### Maximum zone-centre phonon frequency without LO shift, minimum optical phonon frequency, formation energy and volume per atom of crystals that contain arsenic

Each row holds one of 14 crystals that contain arsenic, with its maximum zone-centre phonon frequency without LO shift, minimum optical phonon frequency, formation energy and volume per atom as calculated by PBE in CP2K.

| crystal | max. phonon at Γ, no LO shift (cm⁻¹) | min. optical phonon at Γ (cm⁻¹) | formation energy (eV/atom) | volume per atom (Å³) |
|---|---|---|---|---|
| Sr4As3 (I-43d) | 146 | 56.91 | -1.099 | 31.21 |
| WAs2 (I4/mmm) | 182 | 106.34 | 0.242 | 19.07 |
| AlInAsP (Pmn2_1) | 394 | 42.94 | -0.390 | 24.91 |
| Al2GaSbAs2 (I-4m2) | 359 | 72.41 | -0.325 | 25.93 |
| GaIn2As2P (P3m1) | 336 | 41.64 | -0.264 | 26.85 |
| In4AsP2N (R3m) | 468 | 36.01 | -0.042 | 24.74 |
| CdAs2 (Pna2_1) | 251 | 40.40 | -0.094 | 28.89 |
| Ca2CuAsO4 (P4/mmm) | 476 | -236.37 | -1.714 | 13.10 |
| GaInSbAs (Pmm2) | 236 | -46.43 | -0.190 | 30.12 |
| InSbAsN (P3m1) | 430 | 66.20 | 0.359 | 23.80 |
| Al4Sb3As (P-43m) | 344 | 71.27 | -0.248 | 28.61 |
| ScGaAsN (P3m1) | 518 | 135.02 | -0.886 | 18.61 |
| Al2SbAs (Pmn2_1) | 353 | 63.47 | -0.324 | 26.83 |
| Ga2SbAs (P3m1) | 239 | 75.78 | -0.224 | 27.21 |

The table's highest formation energy belongs to InSbAsN (0.359 eV/atom), its lowest to Ca2CuAsO4 (-1.714 eV/atom). In these data, the formation energy does not follow the maximum zone-centre phonon frequency without LO shift in any clear way. Nearly equal maximum zone-centre phonon frequencies without LO shift (468 cm⁻¹ for In4AsP2N, 476 cm⁻¹ for Ca2CuAsO4) go with clearly different formation energies (-0.042 eV/atom and -1.714 eV/atom). The phonon table lists imaginary frequencies as negative numbers. Any such entry means the structure is unstable in the form given.